## Gap between filled and empty levels and maximum atomic spin moment in point defects in crystals that contain sulfur

What follows is a table of gap between filled and empty levels and maximum atomic spin moment for 10 point defects in crystals that contain sulfur, all of it calculated with HSE06 in VASP.

| crystal | crystal structure | defect | gap between filled and empty levels (eV) | max. spin moment of an atom (μB) |
|---|---|---|---|---|
| AgGaS2 | I-42d | Pb-doped, cell of 64 atoms | 0.594 | 0.128 |
| AlAgS2 | I-42d | Sb-doped, cell of 32 atoms | 0.860 | 0.422 |
| CdS | zinc blende | Ir-doped, cell of 32 atoms | 1.290 | 1.894 |
| BaAl2Se2S2 | Cccm | 6.25% As | 1.425 | 0.358 |
| Mg2AlAgS4 | I-42m | Fe-doped, cell of 64 atoms | 3.346 | 3.573 |
| CuCSN | R3m | I-doped, cell of 32 atoms | 1.908 | 0.469 |
| ZnS | R3m | Co-doped, cell of 30 atoms | 3.216 | 2.581 |
| Cu2SiS3 | Cc | 25% V | 0.916 | 1.323 |
| GeS2 | I-42d | Br-doped, cell of 48 atoms | 0.954 | 0.150 |
| ZnAg2SiS4 | Pc | In-doped, cell of 32 atoms | 0.511 | 0.291 |

I see a general tendency for the gap between filled and empty levels to be larger when the maximum atomic spin moment is larger. It is a tendency, not a law. Cu2SiS3 with 25% V and BaAl2Se2S2 with 6.25% As break the pattern. With 1.323 μB, Cu2SiS3 with 25% V has the larger maximum atomic spin moment (against 0.358 μB for BaAl2Se2S2 with 6.25% As), while its gap between filled and empty levels of 0.916 eV is smaller than the 1.425 eV of BaAl2Se2S2 with 6.25% As.